The table lists the density, maximum zone-centre phonon frequency without LO shift and minimum optical phonon frequency of 9 crystals that contain tin. All values were calculated with PET-MAD-S 1.6 in UPET.

\begin{tabular}{lrrrr}
\hline
crystal & structure & density (g/cm³) & max. phonon at Γ, no LO shift (cm⁻¹) & min. optical phonon at Γ (cm⁻¹) \\
\hline
SiGe2SnO8 & P2/m & 6.06 & 872.37 & 150 \\
SnO2 & rutile & 6.90 & 759.66 & 116 \\
Hf2SiSn & P2\_1/m & 10.61 & 371.26 & 81 \\
Sn5PbS6 & C2/m & 5.47 & 221.07 & -112 \\
GeSn2Pb & Pmm2 & 6.34 & 207.20 & 34 \\
Ca3La3Sn2 & Pmmm & 5.05 & 200.20 & 36 \\
Sn2Sb2Se5 & Cm & 5.55 & 177.25 & -87 \\
Ag2PdSn & Pmn2\_1 & 10.33 & 165.25 & 59 \\
GeSnTeSe & P4/mmm & 6.05 & 106.17 & -121 \\
\hline
\end{tabular}

In most cases, a higher minimum optical phonon frequency comes with a higher maximum zone-centre phonon frequency without LO shift. Ag2PdSn and Sn5PbS6 break the pattern. The minimum optical phonon frequency is 59 cm⁻¹ for Ag2PdSn and -112 cm⁻¹ for Sn5PbS6. The maximum zone-centre phonon frequency without LO shift is 165.25 cm⁻¹ for Ag2PdSn and 221.07 cm⁻¹ for Sn5PbS6, so that of Ag2PdSn is lower.

In the table, a negative frequency stands for an imaginary one. An imaginary frequency means the structure is not stable in this form.